Here are net spin moments per atom for 12 crystals of space group P4/mmm. The calculations used revPBE and were carried out in SIESTA 5.4.2. The crystal structures were relaxed with PBEsol before these calculations. The column of mean atomic mass comes from the chemical formula alone.

\begin{tabular}{lrr}
\hline
crystal & net moment per atom (μB) & mean atomic mass (u) \\
\hline
Ti2CrAl12Mo & 0.108 & 35.47 \\
Fe2CoNi & 1.990 & 57.33 \\
VCr5Co4 & 1.112 & 54.67 \\
Mn2ZnAl & 1.299 & 50.56 \\
VCo4Ru5 & 0.726 & 79.20 \\
FeNi6Pt & 0.880 & 75.39 \\
Fe3Co & 2.327 & 56.62 \\
In2CoNi & 0.194 & 86.82 \\
Ba2MnFeO6 & 0.688 & 48.14 \\
Ba2TaFeO6 & 0.422 & 60.74 \\
Fe3Pt & 2.169 & 90.65 \\
Al5CoW2 & 0.209 & 70.19 \\
\hline
\end{tabular}

The net spin moment per atom ranges from 0.108 μB for Ti2CrAl12Mo to 2.327 μB for Fe3Co. The mean atomic mass does not follow the net spin moment per atom in any clear way here. The mean net spin moment per atom is 1.413 μB for the 6 crystals that contain iron. For the remaining crystals it is 0.608 μB.